### Crystals that contain antimony: calculated minimum direct gaps

For 8 crystals that contain antimony, the minimum direct gaps were calculated with r2SCAN0 in VASP and are given in the table. All crystal structures had previously been relaxed using PBE. The mean atomic mass is fixed by the formula of each crystal.

| crystal | structure | minimum direct gap (eV) | mean atomic mass (u) |
|---|---|---|---|
| GaIn2Sb3 | I-4m2 | 0.796 | 110.77 |
| AlGa3Sb4 | P3m1 | 1.498 | 90.40 |
| In3SbP2 | Imm2 | 1.374 | 88.03 |
| LaZnSbO | P4/nmm | 1.583 | 85.51 |
| Ga2SbAs | P-4m2 | 1.246 | 84.03 |
| Al2In3Sb3P2 | Imm2 | 1.673 | 82.57 |
| Ga3SbP2 | Imm2 | 2.225 | 65.48 |
| Al3SbP2 | Imm2 | 2.341 | 44.11 |

Most crystals with a higher mean atomic mass show a smaller minimum direct gap. AlGa3Sb4 has a higher mean atomic mass than Ga2SbAs, 90.40 u against 84.03 u. Its minimum direct gap is nevertheless larger, 1.498 eV against 1.246 eV. The minimum direct gap drops steadily along Al3SbP2 2.341 eV, Ga3SbP2 2.225 eV, In3SbP2 1.374 eV, where one element moves down its group.